Computed maximum atomic spin moment and defect formation energy for point defects in crystals that contain oxygen

The maximum atomic spin moment and defect formation energy shown here for 7 point defects in crystals that contain oxygen come from PBE calculations run in Quantum ESPRESSO.

\begin{tabular}{lrrrr}
\hline
crystal & crystal structure & defect & max. spin moment of an atom (μB) & defect formation energy (eV) \\
\hline
TiSn3O8 & C222 & F interstitial, cell of 37 atoms & 0.6 & 0.3 \\
FeBiSO2 & P4mm & Bi-on-Fe antisite, cell of 30 atoms & 3.4 & 1.7 \\
ScFe2BiO6 & R3 & Bi-on-Sc antisite, cell of 40 atoms & 3.5 & 5.9 \\
Mg2CoO4 & spinel & Mg vacancy, cell of 27 atoms & 2.7 & 6.9 \\
ZnGa2O4 & spinel & Ga vacancy, cell of 27 atoms & 0.4 & 8.6 \\
MgAlGaO4 & Imma & Ga vacancy, cell of 27 atoms & 0.4 & 8.7 \\
GaInO3 & R32 & Ga vacancy, cell of 39 atoms & 0.3 & 8.8 \\
\hline
\end{tabular}

The highest defect formation energy in the table belongs to the Ga vacancy in GaInO3, at 8.8 eV, and the lowest defect formation energy belongs to the F interstitial in TiSn3O8, at 0.3 eV. Crystals with a higher defect formation energy tend to have a smaller maximum atomic spin moment. Compare the Bi-on-Sc antisite in ScFe2BiO6 with the F interstitial in TiSn3O8. Although the defect formation energy of the Bi-on-Sc antisite in ScFe2BiO6 is higher (5.9 eV against 0.3 eV), its maximum atomic spin moment is larger, at 3.5 μB against 0.6 μB. For the 3 crystals that contain gallium, the mean defect formation energy comes to 8.7 eV. The remaining crystals average 3.7 eV. All defects here are neutral. Their energies refer to atoms exchanged with the pure elements.